### Crystals of the Cu3Au type: calculated lattice parameter a and density

The lattice parameter a and density given below for 7 crystals of the Cu3Au type come from calculations with PBEsol in GPAW.

```
crystal  a (Å)  density (g/cm³)
Li3Cu    3.915            2.334
ScAl3    4.075            3.090
Li3Ag    4.035            3.252
Li3Au    3.949            5.873
CeSn3    4.634            8.281
Cd3Mo    4.163            9.967
HfAg3    4.164           11.545
```

As a rule, though not in every case, the crystals with a larger lattice parameter a are also those with a higher density. A counterexample is ScAl3, whose lattice parameter a (4.075 Å) is larger than that of Li3Au (3.949 Å) but whose density (3.090 g/cm³) is lower than the value for Li3Au (5.873 g/cm³).